## Crystals that contain nickel: Fermi velocity and density of states near the Fermi level

Using ABINIT with LDA, Fermi velocity and density of states near the Fermi level were computed for 13 crystals that contain nickel, and these values make up the table below. The crystal structures used here had previously been relaxed with PBEsol. Keep in mind that the mean atomic mass follows from the formula alone.

| crystal | mean Fermi velocity (×10⁵ m/s) | mean atomic mass (u) | DOS within 0.2 eV of the Fermi level (states/eV per atom) |
|---|---|---|---|
| Al3Ni (R-3m) | 6.80 | 35 | 0.3 |
| NiSn (CsCl type) | 6.06 | 89 | 0.6 |
| ZnNiAu2 (P4/mmm) | 5.33 | 130 | 0.3 |
| NiSi (P4/mmm) | 5.22 | 43 | 0.4 |
| NiB (Cmcm) | 4.77 | 35 | 0.3 |
| VNi2 (Immm) | 3.51 | 56 | 0.9 |
| HfNi2 (I4/mmm) | 3.38 | 99 | 0.8 |
| HfNi (Cmcm) | 3.33 | 119 | 0.6 |
| ZnNiPt2 (P4/mmm) | 3.32 | 129 | 1.1 |
| Co2NiIr (P4/mmm) | 2.81 | 92 | 1.4 |
| CoNiCu2 (Pmmm) | 2.37 | 61 | 1.3 |
| CoNiSi (half-Heusler) | 2.13 | 49 | 1.5 |
| NiMoSi (half-Heusler) | 1.96 | 61 | 1.5 |

Fermi velocity and density of states near the Fermi level tend to move in opposite directions here, a higher Fermi velocity mostly coming with a lower density of states near the Fermi level. Compare NiSn with NiB. With 6.06 ×10⁵ m/s against 4.77 ×10⁵ m/s, NiSn has the higher Fermi velocity, and still its density of states near the Fermi level is higher: 0.6 states/eV per atom against 0.3 states/eV per atom. For HfNi the Fermi velocity is 3.33 ×10⁵ m/s, for ZnNiPt2 it is 3.32 ×10⁵ m/s, nearly equal. Their density of states near the Fermi level, however, is 0.6 states/eV per atom and 1.1 states/eV per atom respectively.